Crystals that contain carbon: mean nearest-neighbour distance and density of states near the Fermi level

We calculate the mean nearest-neighbour distance and density of states near the Fermi level of 7 crystals that contain carbon. We use r2SCAN and run the calculations in GPAW. The table below shows the results. No calculation gives the mean atomic mass. We take it from the formula.

```
crystal     structure  mean nearest-neighbour distance (Å)  mean atomic mass (u)  DOS within 0.2 eV of the Fermi level (states/eV per atom)
MgAl2GeC         P3m1                                2.283                 32.58                                                      0.128
Ge2C             Imm2                                2.066                 52.42                                                      0.033
Si4GeSn2C          Cm                                2.209                 54.30                                                      0.078
Zr3TaAl2C2       P3m1                                2.432                 66.58                                                      0.344
HfMoC2           R-3m                                2.228                 74.62                                                      0.300
HfTa2NbC4        Pmm2                                2.235                 85.17                                                      0.308
ZrTa3C4          Cmmm                                2.240                 85.26                                                      0.291
```

- Crystals with a larger mean nearest-neighbour distance mostly have a higher density of states near the Fermi level as well.
- HfMoC2 has a mean nearest-neighbour distance of 2.228 Å and a density of states near the Fermi level of 0.300 states/eV per atom. MgAl2GeC has a larger mean nearest-neighbour distance, 2.283 Å. Its density of states near the Fermi level, 0.128 states/eV per atom, is nonetheless lower. This pair goes against the trend.
- Ge2C shows the smallest mean nearest-neighbour distance, 2.066 Å. Zr3TaAl2C2 shows the largest, 2.432 Å.

These calculations do not show whether all of these crystals can be made. Some of them exist only on paper.